# Results for crystals that contain fluorine, effective hole mass and effective electron mass

For 13 crystals that contain fluorine, effective hole mass and effective electron mass were computed with r2SCAN+D3(BJ), using VASP, and are collected below.

```
crystal     structure  hole mass (mₑ)  electron mass (mₑ)
PH2SeC8F3         P-1             2.3               3.632
MoH3F3            R3m             1.6               2.892
BrF3           Cmc2_1             1.8               1.450
MgAg2F12        P-4m2             4.4               0.901
La2SeCl2F2       R-3m             1.0               0.877
SnF4           I4/mmm             3.1               0.564
K2CdCl2F2      P4/mmm             1.2               0.498
Na2CdCl2F2     P4/mmm             1.1               0.496
Rb2CdCl2F2     P4/mmm             1.2               0.489
Cs2CdCl2F2     P4/mmm             1.2               0.483
Na4SrTe2F2     P4/mmm             1.0               0.447
K2CdI2F2       P4/mmm             0.8               0.396
BiTeF          P6_3mc             0.4               0.290
```

Set side by side, effective electron mass and effective hole mass mostly move in the same direction, a larger effective electron mass going with a larger effective hole mass. An exception is La2SeCl2F2 against Rb2CdCl2F2. Its effective electron mass is larger (0.877 mₑ against 0.489 mₑ), yet its effective hole mass is smaller (1.0 mₑ against 1.2 mₑ).

Calculations of this type leave open whether all these crystals can be made, and a number of them exist only on paper.